**The volume per atom, formation energy and electronic permittivity of crystals that contain rubidium**

The following table gives the calculated volume per atom, formation energy and electronic permittivity of 8 crystals that contain rubidium. The calculations were carried out with PBEsol in VASP 6.6.1.

```
crystal     structure  volume per atom (Å³)  formation energy (eV/atom)  electronic relative permittivity
RbAg2I3          Cmcm                 37.16                       -0.79                               4.3
RbAuBr4        P2_1/c                 33.17                       -0.89                               4.5
CsRbZn2Br6      P-6m2                 30.16                       -1.36                               3.6
CsRbSnCl6       F-43m                 29.69                       -1.57                               3.0
Rb3KF4          Pm-3m                 21.33                       -2.68                               2.1
RbLaTiO4         I4mm                 16.21                       -2.97                               4.2
RbAsF6            R-3                 15.41                       -2.47                               2.0
RbNaTa2O6        Amm2                 12.68                       -2.70                               5.5
```

Within this set of crystals, the electronic permittivity shows no evident dependence on the volume per atom. The values of the electronic permittivity extend from 2.0, obtained for RbAsF6, up to 5.5, obtained for RbNaTa2O6.

Some of these crystals exist only on paper, and calculations of this kind do not show which of them can be made.